Calculated band gaps of crystals that contain lithium

For 8 crystals that contain lithium, the band gaps were calculated with HSE06 using the unnamed code, and the results are given below. Prior to these calculations, all structures were relaxed with PBEsol. The column for the mean atomic mass is derived from the chemical formula of each crystal.

| crystal | structure | band gap (eV) | mean atomic mass (u) |
|---|---|---|---|
| LiGaO2 | P4_12_12 | 5.055 | 27.2 |
| LiCdBi | P4/nmm | 0.000 | 109.4 |
| Li2NiO2 | Immm | 3.819 | 20.9 |
| Li3Ag5O4 | C2/m | 1.929 | 52.0 |
| LiInO | P-42m | 0.000 | 45.9 |
| LiVF3 | P6_3/mmc | 2.528 | 23.0 |
| Li3Ag2F5 | Immm | 2.613 | 33.2 |
| Li4NbAu3O8 | C2/m | 0.000 | 52.5 |

Crystals with a higher mean atomic mass tend to have a smaller band gap. Against this tendency, the band gap of LiGaO2 (5.055 eV) is larger than that of Li2NiO2 (3.819 eV), even though the mean atomic mass of LiGaO2 (27.2 u) is higher than that of Li2NiO2 (20.9 u).